# Survey of transverse speed of sound, longitudinal speed of sound and Poisson's ratio across crystals that contain oxygen

The table below gives the transverse speed of sound, longitudinal speed of sound and Poisson's ratio of 8 crystals that contain oxygen, calculated with PET-OMAD-S in UPET. Unlike the other columns, the mean atomic mass is taken from the formula rather than from the calculations.

| crystal | structure | transverse speed of sound (km/s) | mean atomic mass (u) | longitudinal speed of sound (km/s) | Poisson's ratio |
|---|---|---|---|---|---|
| SrMoO4 | I4_1/a | 2.6 | 41.26 | 4.85 | 0.2980 |
| Ca4Se3O | Pm-3m | 3.2 | 51.65 | 5.34 | 0.2196 |
| WS2O | P4/mmm | 3.4 | 65.99 | 6.42 | 0.3005 |
| MgCdGe2O6 | R3 | 3.5 | 37.80 | 6.62 | 0.3059 |
| Hf2SiGeO8 | Pmmm | 3.6 | 48.81 | 6.84 | 0.3138 |
| Ba2NbAlO6 | Fm-3m | 3.9 | 49.05 | 6.71 | 0.2547 |
| Mg3ZnO4 | P4/mmm | 5.1 | 25.29 | 8.53 | 0.2299 |
| AlHO2 | Pmn2_1 | 6.5 | 15.00 | 10.28 | 0.1592 |

The longitudinal speed of sound and the transverse speed of sound broadly rise together: entries whose longitudinal speed of sound is higher mostly have a transverse speed of sound that is higher too. An exception is Hf2SiGeO8 compared with Ba2NbAlO6: although the longitudinal speed of sound of Hf2SiGeO8 is higher (6.84 km/s against 6.71 km/s), its transverse speed of sound is lower (3.6 km/s against 3.9 km/s). Of the crystals listed, AlHO2 has the highest transverse speed of sound, at 6.5 km/s, and SrMoO4 the lowest transverse speed of sound, at 2.6 km/s.